Calculations with r2SCAN in the unnamed code provide the lattice parameter a, band gap and lattice parameter b of 6 crystals of space group Pmm2 that contain oxygen, which are set out in the table below.

| crystal | a (Å) | band gap (eV) | b (Å) |
|---|---|---|---|
| ZrSnPb2O6 | 4.13 | 3.2 | 5.82 |
| BaCaTi2O6 | 3.89 | 2.6 | 5.59 |
| BaSrTi2O6 | 3.93 | 2.5 | 5.62 |
| Zr4TiSn3O16 | 3.20 | 2.4 | 6.80 |
| BaTi2PbO6 | 3.93 | 2.4 | 5.67 |
| Zr4Ti3SnO16 | 3.15 | 2.3 | 6.74 |

- There is a general tendency for the lattice parameter a to increase along with the band gap: a larger band gap usually goes together with a larger lattice parameter a.
- The comparison between BaCaTi2O6 and BaTi2PbO6 does not fit this picture. The band gap of BaCaTi2O6 is 2.6 eV, larger than the 2.4 eV of BaTi2PbO6, but the lattice parameter a of BaCaTi2O6 is smaller, at 3.89 Å compared with 3.93 Å.
- The largest lattice parameter a in the table is found for ZrSnPb2O6, namely 4.13 Å, and the smallest for Zr4Ti3SnO16, namely 3.15 Å.
- Taken as a group, the 3 crystals that contain zirconium show a mean lattice parameter a of 3.49 Å, compared with 3.92 Å for the others.